Calculated outward shift of the neighbours and maximum shift of a host atom for 13 point defects in crystals that contain scandium. Method PBEsol, program VASP 6.6.1.

```
crystal    crystal structure                                                     defect  mean outward shift of neighbours (Å)  max. shift of a host atom (Å)
Sc3BiO6                   R3                 Sc vacancy (site 2 of 3), cell of 39 atoms                                 0.214                           0.41
CuScO2                  R-3m                               Sc vacancy, cell of 27 atoms                                 0.264                           0.31
Sc2ZnSiO6             P2_1/c                               Si vacancy, cell of 39 atoms                                 0.171                           0.28
ScInO3                   R32                               In vacancy, cell of 39 atoms                                 0.207                           0.27
ScAl2InN4               P2/m  N vacancy (next to 3 Al, 2 In and 1 Sc), cell of 31 atoms                                 0.040                           0.19
ScAlCu2O4               P2/m                        Cu-on-Al antisite, cell of 32 atoms                                 0.135                           0.17
ScAlMgO4                 R3m                        Al-on-Sc antisite, cell of 28 atoms                                −0.129                           0.15
Y3Sc2InN6                 Pm                  Y vacancy (site 3 of 3), cell of 23 atoms                                 0.124                           0.15
LuY2ScO6                  R3           Sc-on-Y antisite (site 1 of 2), cell of 30 atoms                                −0.116                           0.14
Sc5GaN6                 C2/m                  N vacancy (site 2 of 2), cell of 35 atoms                                 0.064                           0.12
Sc3C2F                 P-3m1                                C vacancy, cell of 23 atoms                                 0.074                           0.08
Sc3In2N5                R-3m                 N vacancy (next to 6 In), cell of 29 atoms                                 0.019                           0.05
ScAl3             Cu3Au type                               Al vacancy, cell of 31 atoms                                −0.021                           0.04
```

Crystals with a larger outward shift of the neighbours mostly have a larger maximum shift of a host atom as well. The C vacancy in Sc3C2F and the Al-on-Sc antisite in ScAlMgO4 go against the trend. Outward shift of the neighbours: 0.074 Å and −0.129 Å. Maximum shift of a host atom: 0.08 Å and 0.15 Å, so the maximum shift of a host atom of the C vacancy in Sc3C2F is smaller. Mean outward shift of the neighbours: 0.006 Å for the 4 crystals that contain aluminium, 0.113 Å for the others.